Calculations with PBE in VASP 6.6.1 yield the density and volume per atom of 9 crystals of space group P6/mmm that contain hydrogen, which the table collects. The mean atomic mass requires no calculation of the crystal. It follows from the formula alone.

\begin{tabular}{lrrr}
\hline
crystal & mean atomic mass (u) & density (g/cm³) & volume per atom (Å³) \\
\hline
K3H & 30 & 0.8 & 64.0 \\
Na5H & 19 & 0.9 & 36.7 \\
HfBiH2 & 97 & 8.6 & 18.9 \\
RuH2Cl & 35 & 5.5 & 10.5 \\
Hf3H8 & 49 & 8.3 & 9.9 \\
LiTbH4 & 28 & 4.8 & 9.8 \\
MgB2H & 12 & 2.3 & 8.3 \\
HgH5 & 34 & 8.3 & 6.8 \\
ZrH5 & 16 & 4.6 & 5.8 \\
\hline
\end{tabular}

The density ranges from 0.8 g/cm³ for K3H to 8.6 g/cm³ for HfBiH2. A higher density is, for the most part, accompanied by a higher mean atomic mass. Compare ZrH5 and K3H: the first has the higher density, 4.6 g/cm³ against 0.8 g/cm³, but its mean atomic mass is lower, 16 u against 30 u. Although the atoms of K3H are heavier, it is the less dense of the two because they take up more room: 64.0 Å³ per atom against 5.8 Å³ for ZrH5.